The table below contains 14 point defects in crystals that contain niobium. For each of them it gives the change in volume per atom and distance to the site's neighbours, which were calculated with PBE using VASP 6.6.1.

| crystal | crystal structure | defect | change in volume (%) | mean distance to neighbours (Å) |
|---|---|---|---|---|
| NaNbS2 | P6_3/mmc | Mg-doped, cell of 32 atoms | -0.9 | 2.75 |
| Nb6AlIn | Pm-3 | 16.7% Ta | 0.1 | 3.05 |
| TaNbN2 | Pmma | Zr-doped, cell of 32 atoms | 0.7 | 2.26 |
| Nb6InSn | Pm-3 | Sb-doped, cell of 32 atoms | -0.1 | 2.95 |
| HfNbC2 | R-3m | N-doped, cell of 28 atoms | -0.3 | 2.30 |
| TaNbP2 | Imm2 | 8.33% Ge | 1.1 | 2.58 |
| TiTa2NbC4 | P2/m | 25% Hf | 1.4 | 2.26 |
| Ti7NbSi8 | Pmmm | Zr-doped, cell of 32 atoms | 1.7 | 2.85 |
| TaNbCN | P3m1 | 25% H | 0.6 | 2.30 |
| Nb3Mo3N4 | P4mm | 12.5% C | 0.5 | 2.19 |
| NbVN2 | P-6m2 | 25% Zr | 1.8 | 2.26 |
| TaNb3N4 | P-6m2 | W-doped, cell of 32 atoms | -0.4 | 2.21 |
| NbO2 | I4_1/a | Ta-doped, cell of 24 atoms | 0.1 | 2.04 |
| Ta2Nb2AsP3 | C2 | 25% Hf | 1.5 | 2.61 |

Knowing the distance to the site's neighbours of a crystal in this set does not tell you much about its change in volume per atom. Of all crystals in the table, Nb6AlIn with 16.7% Ta has the largest distance to the site's neighbours (3.05 Å) and Ta-doped NbO2 the smallest (2.04 Å).